Crystals of three elements: calculated Young's modulus and mean nearest-neighbour distance

The table below lists the Young's modulus and mean nearest-neighbour distance of 9 crystals of three elements. All values were calculated with PBEsol in GPAW.

| crystal | Young's modulus (GPa) | mean nearest-neighbour distance (Å) |
|---|---|---|
| Zr3HfN4 (P4/mmm) | 419 | 2.256 |
| VAlFe2 (Heusler) | 365 | 2.450 |
| Al4Sb3As (P-43m) | 79 | 2.564 |
| TiCoBi (half-Heusler) | 162 | 2.576 |
| AlRu2W (Heusler) | 161 | 2.630 |
| BaHfS3 (I4/mcm) | 97 | 2.631 |
| Mg3Te2S (I-4m2) | 34 | 2.632 |
| GaTlSe2 (I4/mcm) | 43 | 2.637 |
| ScCuSn (half-Heusler) | 146 | 2.661 |

Crystals with a higher Young's modulus generally had a smaller mean nearest-neighbour distance. This did not hold for AlRu2W and Al4Sb3As. The Young's modulus of AlRu2W, 161 GPa, exceeded that of Al4Sb3As, 79 GPa, but the mean nearest-neighbour distance of AlRu2W was larger, at 2.630 Å against 2.564 Å. Among these crystals, Zr3HfN4 had the smallest mean nearest-neighbour distance (2.256 Å) and ScCuSn the largest (2.661 Å).